## Formation energy and volume per atom of crystals of three elements

For 12 crystals of three elements, we calculated the formation energy and volume per atom with PBE in CP2K 2026.2, and the results are gathered in the table below. We should keep in mind that the mean atomic mass comes from the formula alone, not from the calculations.

| crystal | structure | mean atomic mass (u) | formation energy (eV/atom) | volume per atom (Å³) |
|---|---|---|---|---|
| Sr3BiAs | Pm-3m | 109.4 | −0.882 | 41.215 |
| TaNb3Sb4 | Pmm2 | 118.3 | −0.059 | 21.824 |
| LaLu3S4 | Pm-3m | 99.0 | −1.878 | 21.193 |
| BaMgF4 | P4/mmm | 39.6 | −3.413 | 15.592 |
| CoPd2Si6 | P-3m1 | 48.9 | −0.232 | 15.075 |
| Cu3AgPt2 | Pm | 114.8 | −0.064 | 14.385 |
| Al5Cu4Rh3 | Cmm2 | 58.2 | −0.208 | 14.071 |
| TiVSi4 | F222 | 35.2 | −0.503 | 13.441 |
| TaMoN | P4/nmm | 97.0 | −0.854 | 12.383 |
| Sc3GaN4 | C2/m | 32.6 | −1.466 | 11.144 |
| LiNbN2 | R-3m | 32.0 | −0.934 | 10.594 |
| NbAlO4 | P-4m2 | 30.6 | −2.592 | 10.088 |

Sr3BiAs has the largest volume per atom of the table, 41.215 Å³. At the other end is NbAlO4, with 10.088 Å³. There is a general tendency for the mean atomic mass to be higher in crystals whose volume per atom is larger. Compare BaMgF4 with TaMoN. Although the volume per atom of BaMgF4 (15.592 Å³) is larger than that of TaMoN (12.383 Å³), the mean atomic mass of BaMgF4 (39.6 u) is lower than that of TaMoN (97.0 u). Likewise, LaLu3S4 and Cu3AgPt2 do not follow the tendency. With 21.193 Å³, the volume per atom of LaLu3S4 is larger than the 14.385 Å³ of Cu3AgPt2, but its mean atomic mass of 99.0 u is lower than the 114.8 u found for Cu3AgPt2.